Calculated longitudinal speed of sound, formation energy and Drude plasma energy of crystals of the Cu3Au type that contain platinum

The table lists 14 crystals of the Cu3Au type that contain platinum with their longitudinal speed of sound, formation energy and Drude plasma energy. All values were calculated with PBEsol in VASP.

```
crystal  longitudinal speed of sound (km/s)  formation energy (eV/atom)  Drude plasma energy (eV)
Ni3Pt                                 5.311                     −0.0651                     6.644
FePt3                                 4.599                     −0.1773                     5.860
InPt3                                 4.259                     −0.3731                     4.943
TiPt3                                 4.953                     −0.8832                     2.610
Pt3Rh                                 4.646                     −0.0103                     8.273
Ag3Pt                                 3.937                      0.0139                     7.103
NiPt3                                 4.598                     −0.0626                     7.159
Au3Pt                                 3.438                      0.0384                     6.890
AgPt3                                 4.259                      0.0261                     6.609
Pd3Pt                                 4.571                     −0.0215                     7.302
Cu3Pt                                 4.645                     −0.1350                     6.649
PtIr3                                 5.251                      0.0937                     9.421
PtRh3                                 5.775                     −0.0138                     9.340
VPt3                                  4.913                     −0.4532                     4.549
```

A higher formation energy tends to go with a higher Drude plasma energy. The rule does not hold for every pair. AgPt3 and NiPt3 go against this tendency. AgPt3 has the higher formation energy of the two (0.0261 eV/atom against −0.0626 eV/atom). Yet its Drude plasma energy is lower (6.609 eV against 7.159 eV). Likewise, Au3Pt runs against the tendency when compared with PtRh3. Its formation energy of 0.0384 eV/atom is higher than the −0.0138 eV/atom of PtRh3. Its Drude plasma energy of 6.890 eV is lower than the 9.340 eV of PtRh3.